# Calculated Drude plasma energy, volume per atom and product of resistivity and mean free path for crystals of two elements

The table below gives the Drude plasma energy, volume per atom and product of resistivity and mean free path of 6 crystals of two elements, calculated with WC in SIESTA.

```
crystal  structure  Drude plasma energy (eV)  volume per atom (Å³)  resistivity × mean free path (×10⁻¹⁶ Ω m²)
CaSi2    CdI2 type                     3.290                 21.06                                       31.96
PdTe2    CdI2 type                     5.804                 24.50                                       12.39
AuPd        P4/mmm                     6.444                 15.93                                        9.44
CuPt       WC type                     7.027                 13.55                                        8.03
AlAg        P4/mmm                     8.383                 16.33                                        8.13
MgAu     CsCl type                     8.877                 17.47                                        8.82
```

The volume per atom runs from 13.55 Å³ for CuPt up to 24.50 Å³ for PdTe2. You will see that volume per atom and product of resistivity and mean free path tend to rise together: where the volume per atom is larger, the product of resistivity and mean free path is mostly larger as well. A counterexample is PdTe2, which has a larger volume per atom than CaSi2 (24.50 Å³ against 21.06 Å³) and still a product of resistivity and mean free path that is smaller (12.39 ×10⁻¹⁶ Ω m² against 31.96 ×10⁻¹⁶ Ω m²).